The table lists the density of states near the Fermi level and substitution energy of 8 point defects in crystals that contain vanadium, calculated with r2SCAN in the unnamed plane-wave code.

| crystal | crystal structure | defect | DOS within 0.4 eV of the Fermi level (states/eV per atom) | substitution energy (eV) |
|---|---|---|---|---|
| V3Cu2 | I4/mmm | Zn-doped, cell of 25 atoms | 0.717 | −0.13 |
| V15Ru | Pm-3m | Cr-doped, cell of 32 atoms | 1.368 | 0.20 |
| V3Ni | Pm-3n | Nb-doped, cell of 32 atoms | 1.266 | 0.40 |
| V3Ge | Pm-3n | Sb-doped, cell of 32 atoms | 1.137 | 0.51 |
| V5S4 | I4/m | Ni-doped, cell of 27 atoms | 0.567 | 1.26 |
| Ta2VB6 | R-3m | Mo-doped, cell of 36 atoms | 0.387 | 1.44 |
| VIr3 | I4/mmm | Ag-doped, cell of 32 atoms | 0.707 | 1.58 |
| VO2 | P4_2/mnm | Rh-doped, cell of 24 atoms | 0.339 | 4.68 |

Crystals with a higher density of states near the Fermi level mostly have a lower substitution energy. One exception is Nb-doped V3Ni compared with Zn-doped V3Cu2. Its density of states near the Fermi level is higher (1.266 states/eV per atom against 0.717 states/eV per atom), while its substitution energy is higher (0.40 eV against −0.13 eV). At 4.68 eV, the substitution energy of Rh-doped VO2 is the highest in the set. Zn-doped V3Cu2 has the lowest, −0.13 eV. The energies listed are for neutral defects, with the pure elements as the source and sink of atoms.